Films that contain zirconium: minimum direct gap, ionisation energy and electron affinity

Calculated minimum direct gap, ionisation energy and electron affinity are given for 9 films that contain zirconium. The calculations used LDA and were run in SIESTA. The crystal structures had been relaxed with PBEsol before these calculations.

```
crystal	crystal structure	film	minimum direct gap (eV)	ionisation energy (eV)	electron affinity (eV)
Sr2ZrHfN4(010)	C2/m	8.3 Å	0.34	2.27	1.930
Sr2ZrHfO6(100)	I4/m	11.5 Å	3.78	5.99	2.219
ZrTiO4(001)	C2/m	7.2 Å	2.98	6.22	3.401
Zr3S2O4(100)	–	8 Å, S at the surface	1.67	6.53	5.315
Zr3Se2O4(100)	–	8 Å, Se at the surface	1.89	6.63	4.846
ZrZnO3(11-20)	R3c	10.6 Å	3.21	6.87	3.709
ZrO2(010)	Pca2_1	5.1 Å	3.34	7.36	4.110
ZrHfO4(010)	P2_1/c	9.7 Å	3.93	7.76	3.832
Li2ZrF6(10-10)	P-31m	8.6 Å	6.75	8.90	2.185
```

A higher ionisation energy mostly goes with a larger minimum direct gap in this set. A counterexample is Zr3Se2O4(100) against Sr2ZrHfO6(100): its ionisation energy is higher (6.63 eV against 5.99 eV), but its minimum direct gap of 1.89 eV is smaller than the 3.78 eV of Sr2ZrHfO6(100). In this table the minimum direct gap is largest for Li2ZrF6(10-10) and smallest for Sr2ZrHfN4(010), with values of 6.75 eV and 0.34 eV.